## Calculated effective electron mass and minimum direct gap for crystals of space group Imm2

The table below lists effective electron mass and minimum direct gap for 7 crystals of space group Imm2, calculated with PBE in VASP. Mean atomic mass comes directly from the chemical formula, not from the calculations.

| crystal | electron mass (mₑ) | minimum direct gap (eV) | mean atomic mass (u) |
|---|---|---|---|
| Cs2SnI4Br2 | 0.309 | 0.51 | 117 |
| Al2Ga3SbAs4 | 0.036 | 0.37 | 68 |
| KLaZr2O6 | 1.069 | 3.70 | 46 |
| BaCaTi2O6 | 0.944 | 2.46 | 37 |
| Cd3TeSeS | 0.059 | 0.44 | 96 |
| Y2AlIn2N5 | 0.193 | 1.44 | 50 |
| HfGeSn2O8 | 0.251 | 1.46 | 51 |

Of all entries, KLaZr2O6 shows the largest minimum direct gap and Al2Ga3SbAs4 the smallest: 3.70 eV against 0.37 eV. In most pairs of crystals, the one with the larger minimum direct gap also has the larger effective electron mass. The tendency does not hold for Y2AlIn2N5 and Cs2SnI4Br2. With minimum direct gap values of 1.44 eV and 0.51 eV, the effective electron mass of Y2AlIn2N5 is smaller: 0.193 mₑ against 0.309 mₑ. The 3 entries that contain oxygen have an average minimum direct gap of 2.54 eV, compared with 0.69 eV for all other entries.